VASP calculations with mBJ supplied the band gaps of the 8 crystals that contain silicon tabulated below. The crystal structures had been relaxed with PBEsol before these calculations. The column of mean atomic masses is taken from the formulas and not from the calculations.

| crystal | structure | mean atomic mass (u) | band gap (eV) |
|---|---|---|---|
| SiO2 | C2/c | 20.0 | 8.252 |
| BaSi6N8 | Imm2 | 27.9 | 4.452 |
| Si9Ge | Imm2 | 32.5 | 1.169 |
| SiGe | Pmma | 50.4 | 1.030 |
| SiP2O7 | P6_3/m | 20.2 | 8.002 |
| ScNbSi2O8 | I-4m2 | 26.8 | 3.846 |
| SiGeSn2O8 | I-4 | 38.8 | 3.371 |
| NiRuSi2 | P2_1 | 54.0 | 0.000 |

Of the crystals listed, SiO2 has the largest band gap, 8.252 eV, and NiRuSi2 the smallest, 0.000 eV. Crystals with a higher mean atomic mass tend to have a smaller band gap.

BaSi6N8 runs against this tendency: its mean atomic mass of 27.9 u is higher than that of ScNbSi2O8 (26.8 u), yet its band gap, 4.452 eV, is larger than the 3.846 eV of ScNbSi2O8. A mean band gap of 5.868 eV holds for the 4 crystals that contain oxygen. For the remaining crystals it is 1.663 eV.